Sheets that contain tungsten: ionisation energy, electron affinity and minimum direct gap

The ionisation energy, electron affinity and minimum direct gap given here for 8 sheets that contain tungsten are computed values. They come from HSE06@PBE calculations carried out with GPAW. The crystal structures were relaxed beforehand with rev-vdW-DF2.

| crystal | form | ionisation energy (eV) | electron affinity (eV) | minimum direct gap (eV) |
|---|---|---|---|---|
| WCl2O2 | single layer | 9.00 | 5.7 | 3.37 |
| WBr2O2 | 2 layers | 7.50 | 5.7 | 1.98 |
| WMoTe4 | 3 layers | 4.78 | 3.5 | 1.41 |
| WS2 | single layer | 5.88 | 3.5 | 2.42 |
| WSe2 | 2 layers | 5.21 | 3.4 | 2.22 |
| WTe2 | turned 180°, Te over W | 4.65 | 3.3 | 1.47 |
| WMoTe2Se2 | single layer | 5.02 | 3.2 | 1.81 |
| WTeSe | 4 layers | 4.33 | 3.2 | 1.91 |

In this table, ionisation energy and electron affinity mostly rise together. A few crystals may depart from this. The trend does not hold for WSe2 and WMoTe4. WSe2 has a higher ionisation energy than WMoTe4 (5.21 eV and 4.78 eV). Its electron affinity of 3.4 eV is still smaller than the 3.5 eV of WMoTe4. 4 crystals in the table contain tellurium. Their mean electron affinity is 3.3 eV. The remaining crystals average 4.6 eV.